Below are calculated values of the ionisation energy, band gap and electron affinity for 12 films with (010) faces. The method throughout was LAK, run in VASP 6.6.1. The crystal structures had been relaxed beforehand with PBEsol.

```
crystal          crystal structure                    film  ionisation energy (eV)  band gap (eV)  electron affinity (eV)
Ga2InSb2P(010)                Imm2                   8.6 Å                     4.6           0.45                    4.11
AlGa2SbAs2(010)               Imm2                   8.3 Å                     5.0           1.11                    3.87
AgBi2S3Cl(010)              P2_1/m                   6.0 Å                     5.6           1.28                    4.29
ScInN2(010)                      –  9 Å, Sc at the surface                     4.3           1.90                    2.38
Al2GaP3(010)                     –  12 Å, P at the surface                     6.0           1.91                    4.07
Al2GaInP4(010)                  Cm                   7.9 Å                     6.0           1.94                    4.02
MgZn2CdTe4(010)                 Cm                   6.6 Å                     5.5           2.10                    3.39
SnSiO4(010)                   Cmmm                   6.4 Å                     7.9           2.32                    5.58
SiGeO4(010)                   Cmmm                  12.3 Å                     8.2           2.98                    5.19
Mg2SnO4(010)                  Pbam                  14.7 Å                     7.2           3.88                    3.29
ZrHfO4(010)                   Pmmn                   7.1 Å                     6.2           4.07                    2.09
PbF2(010)                     Pnma                   7.7 Å                     6.9           4.89                    2.00
```

- For band gap, the extremes are PbF2(010) at 4.89 eV and Ga2InSb2P(010) at 0.45 eV, the former being the largest and the latter the smallest in the set.
- By and large, the band gap rises with the ionisation energy. Crystals whose ionisation energy is higher tend to have a band gap that is larger.
- Compare SnSiO4(010) and ZrHfO4(010). Although SnSiO4(010) has the higher ionisation energy (7.9 eV, with 6.2 eV for ZrHfO4(010)), its band gap is smaller, at 2.32 eV against 4.07 eV.
- The 4 crystals that contain gallium have a mean band gap of 1.35 eV, against 2.93 eV for the others.